### Point defects in crystals that contain germanium, computed maximum gap near the Fermi level, distance to the site's neighbours and change in volume per atom

Calculated values of maximum gap near the Fermi level, distance to the site's neighbours and change in volume per atom for 12 point defects in crystals that contain germanium follow. Method: PBE. Program: VASP.

```
crystal	crystal structure	defect	max. gap near the Fermi level (eV)	mean distance to neighbours (Å)	change in volume (%)
ZrHfGe2O8	I-4	Si-doped, cell of 24 atoms	3.9	1.681	-1.520
Si3GeO8	P2/m	6.25% N	2.1	1.828	0.847
Ge2SiN4	P2_1/m	C-doped, cell of 28 atoms	1.0	1.879	1.304
SiGe3O8	P2	Sb-doped, cell of 24 atoms	1.2	2.078	5.835
Si5GeN8	R-3m	Sn-doped, cell of 28 atoms	1.8	2.081	4.710
GeSnO4	P2_1/c	16.7% In	0.9	2.149	0.846
Zr2TiGeO8	Pmmm	16.7% La	1.7	2.324	3.076
Si9Ge	R3m	P-doped, cell of 30 atoms	0.5	2.356	-0.854
GeSnSe4	I-4	Ga-doped, cell of 30 atoms	1.3	2.451	-3.191
Si3Ge	P3m1	As-doped, cell of 36 atoms	0.3	2.484	0.418
SiGe	Imm2	10% As	0.4	2.521	0.229
Si5Ge	C2/m	Sb-doped, cell of 24 atoms	0.4	2.599	1.552
```

Sb-doped Si5Ge has the largest distance to the site's neighbours in the table (2.599 Å), and Si-doped ZrHfGe2O8 has the smallest distance to the site's neighbours (1.681 Å). In most cases, the maximum gap near the Fermi level is smaller where the distance to the site's neighbours is larger. Zr2TiGeO8 with 16.7% La has a larger distance to the site's neighbours than C-doped Ge2SiN4 (2.324 Å against 1.879 Å). Its maximum gap near the Fermi level is nevertheless larger: 1.7 eV against 1.0 eV. Mean distance to the site's neighbours: 2.012 Å for the 5 crystals that contain oxygen, 2.339 Å for the rest.